### Table of elastic constant C12, Poisson's ratio and maximum zone-centre phonon frequency without LO shift for crystals that contain tantalum

Calculations with PET-OMAD-S in UPET 0.3.1 give the elastic constant C12, Poisson's ratio and maximum zone-centre phonon frequency without LO shift of the 10 crystals that contain tantalum listed below.

```
crystal           C12 (GPa)  Poisson's ratio  max. phonon at Γ, no LO shift (cm⁻¹)
TaNb (P4/nmm)         143.2            0.434                                 199.6
TaNbAs2 (R-3m)        115.3            0.392                                 236.1
TaNb2P3 (I4/mmm)      198.3            0.370                                 403.8
TaBiS2 (R-3m)          77.0            0.338                                 323.3
TaNb2WC2 (P3m1)       121.3            0.332                                 662.3
Ta5NbC3 (P31m)        111.2            0.297                                 688.6
TaWMoAs3 (P3m1)       110.7            0.279                                 290.6
Ta5VC6 (P-3m1)        174.6            0.270                                 697.5
HfTa3C4 (Pm-3m)       118.0            0.265                                 658.3
Hf4TaC5 (R-3m)        122.3            0.218                                 679.6
```

The Poisson's ratio and the maximum zone-centre phonon frequency without LO shift tend to move in opposite directions: a higher Poisson's ratio usually comes with a lower maximum zone-centre phonon frequency without LO shift. Ta5NbC3 and HfTa3C4 go against the tendency. With 0.297 against 0.265, the Poisson's ratio of Ta5NbC3 is higher, while its maximum zone-centre phonon frequency without LO shift, 688.6 cm⁻¹, is higher than that of HfTa3C4, 658.3 cm⁻¹.